Using VASP with PBEsol, maximum atomic spin moment and maximum gap near the Fermi level were computed for 10 point defects in crystals that contain gallium, and these values make up the table below. The crystal structures used here had previously been relaxed with PBE.

```
crystal    crystal structure                                             defect  max. spin moment of an atom (μB)  max. gap near the Fermi level (eV)
Sc2GaInO6                 Cm                          F-doped, cell of 30 atoms                               0.3                                 2.3
AlGaCu2O4              P-3m1                       Ga vacancy, cell of 31 atoms                               0.2                                 1.3
Al2GaP3                   Cm         Ga vacancy (site 2 of 2), cell of 23 atoms                               0.2                                 1.3
ScGaIn2O6                 R3                         Pb-doped, cell of 40 atoms                               0.2                                 1.1
AlGa2N3               P6_3mc         Ga vacancy (site 2 of 2), cell of 47 atoms                               0.4                                 1.0
GaInTe2                    –  In vacancy (site 2 of 2), sheet, cell of 35 atoms                               0.1                                 1.0
Ga2TeSe                    –         Ga-on-Se antisite, sheet, cell of 36 atoms                               0.1                                 0.7
Ga2CdTe4                 I-4  Te-on-Ga antisite (site 2 of 2), cell of 35 atoms                               0.2                                 0.5
ScGa2InO6              P-3m1                          P-doped, cell of 30 atoms                               0.3                                 0.4
Ga5InAsP5               P3m1                                              5% Ti                               0.7                                 0.3
```

Comparing maximum gap near the Fermi level with maximum atomic spin moment row by row, no consistent pattern appears. Reading down the column, F-doped Sc2GaInO6 has the largest maximum gap near the Fermi level, 2.3 eV, and Ga5InAsP5 with 5% Ti the smallest, 0.3 eV.